The following table holds results for 11 crystals of space group I4/mmm, namely their effective hole mass, volume per atom and density. These were computed with r2SCAN in VASP. Unlike the other columns, the mean atomic mass needs no calculation, since it is fixed by the formula alone.

| crystal | hole mass (mₑ) | volume per atom (Å³) | mean atomic mass (u) | density (g/cm³) |
|---|---|---|---|---|
| Ca2SiO4 | 1.08 | 10.633 | 24.61 | 3.84 |
| MgSc2O4 | 1.08 | 10.787 | 25.46 | 3.92 |
| Ca2GeO4 | 1.28 | 11.714 | 30.97 | 4.39 |
| Cd4CF4 | 1.75 | 13.623 | 59.74 | 7.28 |
| Ca2SnO4 | 1.29 | 13.775 | 37.55 | 4.53 |
| Hf2Pb3O7 | 0.56 | 14.799 | 90.88 | 10.20 |
| Ca2PbO4 | 1.38 | 15.176 | 50.19 | 5.49 |
| Gd2TeO2 | 0.44 | 19.819 | 94.82 | 7.94 |
| Ca2ZnP2 | 0.43 | 25.961 | 41.50 | 2.65 |
| Li2As2C | 0.28 | 27.001 | 35.15 | 2.16 |
| Sr4As2O | 0.43 | 27.574 | 73.76 | 4.44 |

At 1.75 mₑ, the effective hole mass of Cd4CF4 is the largest in this set, while Li2As2C has the smallest effective hole mass, 0.28 mₑ. In this table, a larger volume per atom mostly goes along with a smaller effective hole mass. One exception is Ca2PbO4 compared with Ca2SiO4: its volume per atom is larger, 15.176 Å³ against 10.633 Å³, but its effective hole mass of 1.38 mₑ is larger than the 1.08 mₑ of Ca2SiO4. A further exception concerns Ca2SnO4 and MgSc2O4. Ca2SnO4 has the larger volume per atom of the two (13.775 Å³ against 10.787 Å³), yet its effective hole mass of 1.29 mₑ is larger than the 1.08 mₑ of MgSc2O4. The effective hole mass increases at each step of the series Ca2SiO4 1.08 mₑ, Ca2GeO4 1.28 mₑ, Ca2SnO4 1.29 mₑ, Ca2PbO4 1.38 mₑ. In this series, one element moves down a group while the rest stay the same.